Each of the 8 crystals of space group Pm-3m that contain selenium in this table has its Poisson's ratio, band gap and density from a PBEsol calculation run in VASP 6.6.1.

| crystal | Poisson's ratio | band gap (eV) | density (g/cm³) |
|---|---|---|---|
| Ge3PbSe4 | 0.240 | 0.000 | 6.6 |
| Ba3PbSe4 | 0.276 | 1.544 | 5.8 |
| Ba4Se3S | 0.263 | 1.877 | 5.0 |
| Sr4Se3S | 0.234 | 2.079 | 4.4 |
| Ca3ZnSe4 | 0.255 | 0.000 | 4.4 |
| Ca3VSe4 | 0.232 | 0.608 | 4.3 |
| Mg4Se3S | 0.222 | 1.888 | 3.9 |
| Ca4Se3S | 0.226 | 1.940 | 3.6 |

Sorting the table by Poisson's ratio reveals a broad trend: crystals with a higher Poisson's ratio mostly have a higher density too. The rule does not hold for every pair. Ba4Se3S has a higher Poisson's ratio than Ge3PbSe4 (0.263 against 0.240), yet a lower density (5.0 g/cm³ against 6.6 g/cm³).